For 13 crystals that contain thallium, volume per atom, maximum zone-centre phonon frequency without LO shift, bulk modulus and elastic constant C11 were computed with UPET 0.3.1 at the PET-MAD-S 1.6 level and are collected below.

```
crystal    structure  volume per atom (Å³)  max. phonon at Γ, no LO shift (cm⁻¹)  bulk modulus (GPa)  C11 (GPa)
KTlI2          P-3m1                 44.28                                117.85                13.1       16.9
Tl3SbTe3         R3m                 37.24                                153.91                15.6       20.4
Tl2IBr        P4/mmm                 35.41                                 89.70                20.2       42.0
Tl2BrCl         R-3m                 35.22                                121.48                19.6       27.1
TlBiTeSe         R3m                 32.96                                126.30                29.8       57.3
TlAgSe2        I-42d                 29.05                                176.03                46.8       53.3
CsTlF2        P4/mmm                 24.54                                200.64                30.2       43.4
InTl3C3        P-6m2                 20.00                                569.19                68.3      133.0
TlPt5Pb       P4/mmm                 18.53                                156.27               145.3      185.2
CsHfTlF6        P3m1                 18.38                                567.53                25.9       38.5
InTlN2          P3m1                 16.53                                562.85               117.4      183.0
Tl2BC2        I4/mmm                 15.42                               1493.10                61.6      120.2
RbMg2TlF6     P4/mmm                 13.43                                434.52                71.6      128.3
```

We find the lowest bulk modulus for KTlI2, 13.1 GPa, and the highest for TlPt5Pb, 145.3 GPa. Crystals with a higher bulk modulus tend to have a higher elastic constant C11 as well. Compared with TlBiTeSe, TlAgSe2 has a higher bulk modulus (46.8 GPa versus 29.8 GPa) and yet a lower elastic constant C11 (53.3 GPa versus 57.3 GPa).